Calculated band gaps are tabulated for 10 crystals that contain oxygen. Calculations were done with PBEsol in the unnamed code. Mean atomic masses are taken from the formulas, not from the calculations.

```json
[
  {"crystal": "LaCrO3 (cubic perovskite)", "mean atomic mass (u)": 47.78, "band gap (eV)": 0.28},
  {"crystal": "CoO (CsCl type)", "mean atomic mass (u)": 37.47, "band gap (eV)": 0.00},
  {"crystal": "LaRuAsO (P4/nmm)", "mean atomic mass (u)": 82.73, "band gap (eV)": 0.00},
  {"crystal": "MgO2 (I4/mcm)", "mean atomic mass (u)": 18.77, "band gap (eV)": 2.81},
  {"crystal": "SrO (P6_3mc)", "mean atomic mass (u)": 51.81, "band gap (eV)": 2.51},
  {"crystal": "LaTiO2N (P2_1)", "mean atomic mass (u)": 46.56, "band gap (eV)": 1.25},
  {"crystal": "SrSO4 (F-43m)", "mean atomic mass (u)": 30.61, "band gap (eV)": 3.90},
  {"crystal": "Nb3O (Pm-3n)", "mean atomic mass (u)": 73.68, "band gap (eV)": 0.00},
  {"crystal": "CaH2O2 (P-3m1)", "mean atomic mass (u)": 14.82, "band gap (eV)": 4.10},
  {"crystal": "Ba2TiO4 (P4/mmm)", "mean atomic mass (u)": 55.22, "band gap (eV)": 1.97}
]
```

A higher mean atomic mass mostly goes with a smaller band gap here. The trend is not followed by Ba2TiO4 and CoO. The mean atomic mass of Ba2TiO4 is higher (55.22 u, against 37.47 u for CoO), while the band gap of Ba2TiO4, at 1.97 eV, is larger than the 0.00 eV of CoO. The 3 crystals that contain lanthanum have a mean band gap of 0.51 eV, the others a mean of 2.18 eV.